### Worked example: band gap and volume per atom of crystals that contain thallium

In this example, 14 crystals that contain thallium are compared. Their band gap and volume per atom were calculated with WC, using SIESTA 5.4.2. The mean atomic mass in the table is not a result of the calculations. It follows directly from the formula.

| crystal | mean atomic mass (u) | band gap (eV) | volume per atom (Å³) |
|---|---|---|---|
| TlCuSe2 (I-42d) | 106.47 | 0.000 | 26.033 |
| YTl (CsCl type) | 146.64 | 0.000 | 26.272 |
| RbTlO2 (R-3m) | 80.46 | 0.875 | 16.885 |
| NbTlF8 (Amm2) | 44.93 | 1.488 | 14.005 |
| Y3MgTl2 (P-3m1) | 116.63 | 0.000 | 26.139 |
| TlCuS2 (P-4m2) | 83.01 | 0.000 | 22.298 |
| Y3Mg2Tl (P-3m1) | 86.62 | 0.000 | 26.282 |
| TlCdI3 (Cmcm) | 139.50 | 1.964 | 35.613 |
| CsHfTlF6 (P3m1) | 69.97 | 5.850 | 17.452 |
| YTlS2 (R-3m) | 89.35 | 1.365 | 25.074 |
| YTlSe2 (R-3m) | 112.81 | 1.081 | 28.194 |
| InTl2Br3 (Cmmm) | 127.22 | 1.188 | 29.868 |
| Y3ZnTlP4 (P-43m) | 73.37 | 0.872 | 29.164 |
| CaTl (CsCl type) | 122.23 | 0.000 | 28.415 |

Of all crystals in the table, TlCdI3 has the largest volume per atom, 35.613 Å³, while NbTlF8 has the smallest volume per atom, 14.005 Å³. When the crystals are compared in pairs, the one with the higher mean atomic mass usually also has the larger volume per atom. An exception to this tendency is formed by TlCuSe2 and Y3ZnTlP4. The mean atomic mass of TlCuSe2 is higher (106.47 u against 73.37 u), yet its volume per atom (26.033 Å³) is smaller than that of Y3ZnTlP4 (29.164 Å³). A further exception is found for YTl and CaTl. The higher mean atomic mass is held by YTl (146.64 u against 122.23 u), yet its volume per atom is smaller: 26.272 Å³ compared with 28.415 Å³ for CaTl.